## Maximum shift of a host atom and outward shift of the neighbours of point defects in crystals that contain lithium from calculation

We calculated the maximum shift of a host atom and outward shift of the neighbours of 8 point defects in crystals that contain lithium using PET-MAD-S 1.6 as implemented in UPET 0.3.1, and the results are collected in the following table.

```
crystal     crystal structure                                                defect  max. shift of a host atom (Å)  mean outward shift of neighbours (Å)
LiB2C4                   Amm2             C vacancy (site 1 of 3), cell of 27 atoms                            0.3                                  0.21
Li2AlPd                 F-43m  Li vacancy (next to 4 Al and 4 Li), cell of 63 atoms                            0.3                                 -0.14
KNaLi2Te2                Pmma                          Li vacancy, cell of 23 atoms                            0.2                                  0.05
LiGa2Ir               Heusler                   Ga-on-Li antisite, cell of 32 atoms                            0.2                                  0.06
Li2CdGe               Heusler                          Cd vacancy, cell of 31 atoms                            0.2                                 -0.18
Li2In2SeS3                 C2      Se-on-S antisite (site 2 of 2), cell of 48 atoms                            0.1                                  0.09
Li2InPd                 F-43m                   Li-on-Pd antisite, cell of 32 atoms                            0.1                                  0.07
LiZn2Au               Heusler                   Au-on-Li antisite, cell of 32 atoms                            0.1                                  0.00
```

The largest outward shift of the neighbours in the table is found for the C vacancy in LiB2C4, at 0.21 Å, and the smallest for the Cd vacancy in Li2CdGe, at -0.18 Å. Within this table, the outward shift of the neighbours and the maximum shift of a host atom show no clear relation to each other.